# Mean nearest-neighbour distance and density for a set of crystals of space group Imm2

Calculations with PBEsol in GPAW 26.7.0 were performed for 19 crystals of space group Imm2, and the resulting mean nearest-neighbour distance and density are collected in the table below. The mean atomic mass is included for reference. It is obtained from the formula, not from the calculations.

| crystal | mean nearest-neighbour distance (Å) | mean atomic mass (u) | density (g/cm³) |
|---|---|---|---|
| SiC3 | 1.624 | 16.03 | 3.3 |
| GeC3 | 1.634 | 27.17 | 5.2 |
| ZnFe2Co3O8 | 1.912 | 34.42 | 6.1 |
| Si2Ge3SnN8 | 1.917 | 36.06 | 6.0 |
| SnC3 | 1.680 | 38.69 | 6.2 |
| Ni8Si3Ge | 2.315 | 52.20 | 8.0 |
| Ge2SeS3 | 2.430 | 53.40 | 4.5 |
| Si2Ge3Sn | 2.435 | 65.46 | 4.6 |
| Ge9C | 2.280 | 66.57 | 5.4 |
| Ba2Si3Ge | 2.685 | 71.92 | 4.7 |
| Nb2GeS | 2.521 | 72.63 | 7.5 |
| Al2GaSb2As | 2.532 | 73.69 | 4.6 |
| NiCuRu | 2.523 | 74.44 | 10.5 |
| TiTaWC3 | 2.164 | 74.78 | 12.0 |
| Ge7Sn3 | 2.510 | 86.45 | 5.5 |
| Mg2Pb3SeS4 | 2.737 | 87.74 | 6.3 |
| Hf2SeS3 | 2.554 | 88.69 | 6.5 |
| Cu2SiTe3 | 2.526 | 89.66 | 5.9 |
| Zn2Cd2SnTe5 | 2.709 | 111.23 | 5.6 |

As a rule, the crystals with the higher mean atomic mass are also those with the larger mean nearest-neighbour distance. Ge7Sn3 and Ba2Si3Ge run against this tendency. Although Ge7Sn3 has the higher mean atomic mass (86.45 u, compared with 71.92 u for Ba2Si3Ge), its mean nearest-neighbour distance of 2.510 Å is smaller than the 2.685 Å of Ba2Si3Ge. Along SiC3 1.624 Å, GeC3 1.634 Å, SnC3 1.680 Å, where only one element moves down its group, each step is accompanied by a rise in the mean nearest-neighbour distance. The mean nearest-neighbour distance ranges from 1.624 Å for SiC3 to 2.737 Å for Mg2Pb3SeS4.